Below are 14 crystals of space group P3m1 with their elastic constant C13, maximum zone-centre phonon frequency without LO shift and shear modulus. The values were calculated with PET-MAD-S 1.6, using UPET 0.3.1. The mean atomic mass is not an output of the calculations but is fixed by the formula.

| crystal | C13 (GPa) | mean atomic mass (u) | max. phonon at Γ, no LO shift (cm⁻¹) | shear modulus (GPa) |
|---|---|---|---|---|
| LiInSe2 | 15 | 69.93 | 387.63 | 13.3 |
| Al3CuPt | 56 | 67.91 | 377.64 | 81.1 |
| AlGa2As3 | 31 | 65.20 | 366.85 | 40.2 |
| Hf2WCN2 | 116 | 96.81 | 712.12 | 179.9 |
| Mg2Zn3CdTe6 | 24 | 93.56 | 294.57 | 17.3 |
| Ti2AlPt | 92 | 79.45 | 328.04 | 29.7 |
| NbAl2WN4 | 126 | 48.34 | 843.70 | 116.8 |
| AlGa2In3As6 | 30 | 80.03 | 367.68 | 31.6 |
| K2Cd2SbP | 6 | 75.96 | 190.71 | 10.7 |
| Mg5Cd3S8 | 41 | 44.70 | 403.96 | 18.3 |
| Zn3Hg3Te4Se2 | 31 | 122.19 | 212.23 | 17.6 |
| SiPbP2 | 2 | 74.31 | 505.82 | 9.2 |
| Ga5In3As4N4 | 65 | 65.55 | 634.77 | 35.3 |
| Cu4TeSeS2 | 68 | 65.61 | 333.66 | 15.5 |

NbAl2WN4 has the highest elastic constant C13 in the table (126 GPa). The lowest elastic constant C13 belongs to SiPbP2 (2 GPa). There is a tendency for the shear modulus to be higher in crystals whose elastic constant C13 is higher. Not every pair follows the tendency. Cu4TeSeS2 has a higher elastic constant C13 than AlGa2In3As6 (68 GPa against 30 GPa), yet its shear modulus of 15.5 GPa is lower than the 31.6 GPa of AlGa2In3As6. Split the table by whether the crystals contain nitrogen: the 3 that do average 102 GPa in elastic constant C13, the others 36 GPa.